Calculated maximum zone-centre phonon frequency without LO shift and mean nearest-neighbour distance for crystals that contain sulfur

Below are the maximum zone-centre phonon frequency without LO shift and mean nearest-neighbour distance for 11 crystals that contain sulfur. All values were calculated with PET-MAD-S 1.6 using UPET 0.3.1.

| crystal | structure | max. phonon at Γ, no LO shift (cm⁻¹) | mean nearest-neighbour distance (Å) |
|---|---|---|---|
| WSO6 | P42_12 | 1278.10 | 1.69 |
| Mg3Cd5SeS7 | R3m | 394.69 | 2.50 |
| MgZn2Hg3S6 | P3m1 | 383.66 | 2.43 |
| Hf2Ti2SeS7 | Cm | 362.43 | 2.46 |
| Hf4TeSe2S5 | Cm | 315.65 | 2.60 |
| Zn4Te2SeS | P3m1 | 301.86 | 2.47 |
| Zn3Cd3SeS5 | Pmm2 | 282.36 | 2.57 |
| Cd2HgSeS2 | I-4m2 | 263.74 | 2.57 |
| In2GeTe2S2 | I-4m2 | 236.53 | 2.76 |
| GeSnS2 | R-3m | 223.80 | 2.78 |
| Ge3Se2S | Immm | 173.64 | 2.76 |

Looking at the mean nearest-neighbour distance column, the largest value belongs to GeSnS2 (2.78 Å) and the smallest to WSO6 (1.69 Å). On the whole, the mean nearest-neighbour distance is smaller where the maximum zone-centre phonon frequency without LO shift is higher. Compare Mg3Cd5SeS7 with Hf2Ti2SeS7. The maximum zone-centre phonon frequency without LO shift of Mg3Cd5SeS7 is higher (394.69 cm⁻¹ against 362.43 cm⁻¹), while its mean nearest-neighbour distance is larger (2.50 Å against 2.46 Å).

Whether each of these crystals can be made is not shown by calculations of this kind, and a few of them exist only on paper.